## Aluminium-doped crystals: change in volume per atom and distance to the site's neighbours

The table lists the change in volume per atom and distance to the site's neighbours of 18 aluminium-doped crystals, all calculated with SevenNet-0 in SevenNet 0.13.0.

\begin{tabular}{lrrrr}
\hline
crystal & crystal structure & defect & change in volume (\%) & mean distance to neighbours (Å) \\
\hline
Si3N4 & Fd-3m & Al-doped, cell of 28 atoms & 1.33 & 1.87 \\
HfSiC2 & R3m & Al-doped, cell of 28 atoms & 1.14 & 2.08 \\
Mg3ZnO4 & P2/m & Al-doped, cell of 32 atoms & 0.92 & 1.98 \\
Zr3Cu4Si2 & P-62m & Al-doped, cell of 27 atoms & 0.79 & 2.51 \\
SiGe & zinc blende & Al-doped, cell of 32 atoms & 0.65 & 2.47 \\
Ni & fcc & Al-doped, cell of 27 atoms & 0.51 & 2.49 \\
Zn5SeS4 & R3m & Al-doped, cell of 30 atoms & 0.30 & 2.33 \\
ZnS & R3m & Al-doped, cell of 30 atoms & 0.22 & 2.29 \\
Si3Ge3N8 & Imm2 & Al-doped, cell of 28 atoms & 0.16 & 1.90 \\
SiGe6Sn & R3m & Al-doped, cell of 32 atoms & 0.16 & 2.50 \\
GaRu3 & P6\_3/mmc & Al-doped, cell of 24 atoms & 0.13 & 2.68 \\
Mg3Zn2CdO6 & P3m1 & Al-doped, cell of 36 atoms & -0.27 & 1.83 \\
Zn3Hg2PbSe6 & Cm & Al-doped, cell of 36 atoms & -1.13 & 2.44 \\
LuInCu2 & Heusler & Al-doped, cell of 32 atoms & -1.20 & 2.71 \\
Ge & P4\_32\_12 & Al-doped, cell of 24 atoms & -1.38 & 2.64 \\
ScFeBi2O6 & R3 & Al-doped, cell of 40 atoms & -1.49 & 1.98 \\
Ga2CdS4 & I-4 & Al-doped, cell of 35 atoms & -1.72 & 2.30 \\
Cd2SnO4 & Pbam & Al-doped, cell of 28 atoms & -2.66 & 2.07 \\
\hline
\end{tabular}

Within this table, no clear connection was found between the distance to the site's neighbours of a crystal and its change in volume per atom. The distance to the site's neighbours of Al-doped HfSiC2, 2.08 Å, was close to that of Al-doped Cd2SnO4, 2.07 Å. Their changes in volume per atom differed clearly, however: 1.14 % against -2.66 %. No crystal in the table had a distance to the site's neighbours above that of Al-doped LuInCu2, which was 2.71 Å, or below that of Al-doped Mg3Zn2CdO6, which was 1.83 Å. Splitting the table into the 4 crystals that contain oxygen and the rest gave mean distances to the site's neighbours of 1.96 Å and 2.37 Å.